Computed mean nearest-neighbour distance and surface energy of films with (10-11) faces

Each row is one of 9 films with (10-11) faces, and the columns give the mean nearest-neighbour distance and surface energy. The numbers are calculated, using PET-MAD-S 1.6 as implemented in UPET.

| crystal | crystal structure | film | mean nearest-neighbour distance (Å) | surface energy (J/m²) |
|---|---|---|---|---|
| PdIr(10-11) | R-3m | 9.4 Å | 2.6562 | 2.16 |
| Cu3Pt2(10-11) | R-3m | 4.6 Å | 2.4607 | 1.97 |
| Zr(10-11) | hcp | 14.8 Å | 3.0799 | 1.77 |
| AlAg(10-11) | R-3m | 7.7 Å | 2.6822 | 0.97 |
| Ag(10-11) | R-3m | 12.3 Å | 2.8712 | 0.96 |
| MgAl4(10-11) | R-3m | 7.6 Å | 2.7304 | 0.92 |
| GeSb2Te4(10-11) | R-3m | 3.7 Å | 2.9074 | 0.35 |
| BaCd2Sb2(10-11) | P-3m1 | 7.5 Å | 2.9535 | 0.34 |
| In(10-11) | R-3m | 8.6 Å | 3.3105 | 0.32 |

As a rough pattern, crystals with a larger mean nearest-neighbour distance tend to have a lower surface energy, though not every pair follows it. One pair that breaks the pattern is Zr(10-11) and MgAl4(10-11). The mean nearest-neighbour distance of Zr(10-11) is 3.0799 Å and that of MgAl4(10-11) is 2.7304 Å, yet the surface energy of Zr(10-11), 1.77 J/m², is higher than the 0.92 J/m² of MgAl4(10-11).

The mean nearest-neighbour distance spans from 2.4607 Å for Cu3Pt2(10-11) up to 3.3105 Å for In(10-11). PdIr(10-11) and AlAg(10-11) have nearly the same mean nearest-neighbour distance, 2.6562 Å and 2.6822 Å, but their surface energy differs clearly: 2.16 J/m² against 0.97 J/m².